We calculated the formation energy and density of states near the Fermi level of 13 crystals of space group Cmmm with optB88-vdW in SIESTA, and the table collects the results. Only the mean atomic mass is taken from the formula. The other values are calculated.

```
crystal,formation energy (eV/atom),mean atomic mass (u),DOS within 0.2 eV of the Fermi level (states/eV per atom)
TiNbAl6,-0.411,37.8,0.332
TiSi,-0.475,38.0,0.592
ZrTi2VSi4,-0.410,43.8,0.630
ZrTi2NbSi4,-0.424,49.0,0.577
MnFe3,0.038,55.6,1.022
Zn2PbO4,-1.334,57.4,0.163
ZrSi,-0.534,59.7,0.474
ZrTi2TaSi4,-0.395,60.0,0.572
ZrHfNi4Si4,-0.720,61.7,0.539
LiTa2AgS6,-0.990,66.9,0.232
KTa2AgS6,-1.053,70.1,0.256
TiMo,-0.114,71.9,1.186
WSi,0.298,106.0,0.628
```

Among these crystals, Zn2PbO4 has the lowest density of states near the Fermi level, 0.163 states/eV per atom, while that of TiMo is highest, 1.186 states/eV per atom. A higher formation energy tends to go with a higher density of states near the Fermi level in this table. TiNbAl6 and TiSi go against this tendency: TiNbAl6 has the higher formation energy (−0.411 eV/atom against −0.475 eV/atom), yet its density of states near the Fermi level, 0.332 states/eV per atom, is lower than that of TiSi, 0.592 states/eV per atom. WSi and TiMo also do not follow the rule. Judged by formation energy, WSi ranks above TiMo (0.298 eV/atom against −0.114 eV/atom), whereas its density of states near the Fermi level is lower than that of TiMo, at 0.628 states/eV per atom compared with 1.186 states/eV per atom. A mean density of states near the Fermi level of 0.353 states/eV per atom holds for the 3 crystals that contain tantalum, against 0.614 states/eV per atom for the rest.